Maximum gap near the Fermi level and distance to the site's neighbours calculated for tungsten-doped crystals

The following table contains maximum gap near the Fermi level and distance to the site's neighbours for 9 tungsten-doped crystals. The values were calculated with the unnamed code at the r2SCAN level.

| crystal | crystal structure | defect | max. gap near the Fermi level (eV) | mean distance to neighbours (Å) |
|---|---|---|---|---|
| MgTaNbO6 | P-42_1m | W-doped, cell of 36 atoms | 2.480 | 1.944 |
| SiC | P6_3mc | W-doped, cell of 32 atoms | 1.360 | 2.025 |
| TiO2 | Pnma | W-doped, cell of 24 atoms | 2.567 | 1.980 |
| MoO3 | P2_1/c | W-doped, cell of 32 atoms | 1.874 | 1.944 |
| KNbO3 | Amm2 | W-doped, cell of 30 atoms | 1.947 | 1.939 |
| PbTe | rock salt | W-doped, cell of 32 atoms | 0.369 | 2.912 |
| Li2TaNbO6 | R3 | W-doped, cell of 40 atoms | 3.357 | 1.946 |
| LaAlO3 | R-3c | W-doped, cell of 40 atoms | 2.945 | 2.053 |
| BiVO4 | I4_1/amd | W-doped, cell of 36 atoms | 2.709 | 1.770 |

The values in the table give no indication of a clear link between the maximum gap near the Fermi level and the distance to the site's neighbours. Of all entries, the maximum gap near the Fermi level is largest for W-doped Li2TaNbO6 (3.357 eV) and smallest for W-doped PbTe (0.369 eV).